# A data brief on crystals of space group P3m1: density and volume per atom

Listed here are 11 crystals of space group P3m1 together with their density and volume per atom. The values come from PBE+D3(BJ) calculations run in VASP 6.6.1. The column for mean atomic mass needs no calculation, since the formula determines it.

| crystal | density (g/cm³) | mean atomic mass (u) | volume per atom (Å³) |
|---|---|---|---|
| Al2H2Cl | 2.17 | 18.29 | 13.99 |
| NiPdIrWMo | 14.86 | 127.42 | 14.24 |
| CaBeBC | 2.54 | 17.98 | 11.75 |
| HfTeSe | 8.05 | 128.35 | 26.47 |
| Na2F | 1.91 | 21.66 | 18.88 |
| Li2SnF3 | 4.52 | 31.60 | 11.61 |
| ScSF | 3.74 | 32.00 | 14.21 |
| Cd2S | 5.72 | 85.63 | 24.86 |
| Li4S5 | 2.20 | 20.90 | 15.76 |
| ZrSeS | 4.85 | 67.42 | 23.09 |
| MoS2 | 5.19 | 53.36 | 17.07 |

The largest volume per atom in the table belongs to HfTeSe, at 26.47 Å³, and the smallest to Li2SnF3, at 11.61 Å³. In most cases, a crystal whose mean atomic mass is higher also has a larger volume per atom.

For NiPdIrWMo and Na2F, the relation is reversed. The mean atomic mass of NiPdIrWMo is higher (127.42 u against 21.66 u), but its volume per atom is smaller (14.24 Å³ against 18.88 Å³). The mean atomic mass of NiPdIrWMo, 127.42 u, is close to the 128.35 u of HfTeSe. Their values of the volume per atom are well apart, 14.24 Å³ and 26.47 Å³.